### The maximum atomic spin moment and maximum gap near the Fermi level of point defects in crystals that contain oxygen from calculation

The table lists the maximum atomic spin moment and maximum gap near the Fermi level of 9 point defects in crystals that contain oxygen. I calculated all values with HSEsol in VASP. For the structures, I used the result of a relaxation with r2SCAN done before these runs.

```
crystal      crystal structure                                      defect  max. spin moment of an atom (μB)  max. gap near the Fermi level (eV)
LiIO3                     P6_3                  Cd-doped, cell of 30 atoms                             0.060                               4.404
TiO2                     Fd-3m                  Ga-doped, cell of 24 atoms                             0.122                               4.722
K3NbO8                   I-42m  K vacancy (12-fold site), cell of 23 atoms                             0.128                               3.726
SiO2                    P3_221                  Ga-doped, cell of 27 atoms                             0.329                               6.418
SrCu2O2               I4_1/amd                                     12.5% N                             0.397                               1.633
TaNb3Al4O16               Immm                  Ge-doped, cell of 24 atoms                             0.410                               1.507
Zr2HfTiO8                  I-4  Zr vacancy (4-fold site), cell of 23 atoms                             0.643                               2.627
Ta2O5                     Pmmn                                      25% Al                             0.861                               1.030
Na3ClO                   Pm-3m            O interstitial, cell of 41 atoms                             0.944                               2.037
```

The largest maximum atomic spin moment in the table belongs to the O interstitial in Na3ClO (0.944 μB), the smallest to Cd-doped LiIO3 (0.060 μB). Where the maximum gap near the Fermi level is larger, the maximum atomic spin moment is mostly smaller. Against this trend, Ga-doped SiO2 has a maximum atomic spin moment of 0.329 μB, which is larger than the 0.060 μB of Cd-doped LiIO3, although its maximum gap near the Fermi level of 6.418 eV is larger than the 4.404 eV of Cd-doped LiIO3. The same kind of exception appears when I compare the Zr vacancy in Zr2HfTiO8 with SrCu2O2 with 12.5% N. The maximum gap near the Fermi level of the Zr vacancy in Zr2HfTiO8 is 2.627 eV and that of SrCu2O2 with 12.5% N is 1.633 eV, so the Zr vacancy in Zr2HfTiO8 has the larger maximum gap near the Fermi level. Even so, the maximum atomic spin moment of the Zr vacancy in Zr2HfTiO8 (0.643 μB) is larger than that of SrCu2O2 with 12.5% N (0.397 μB).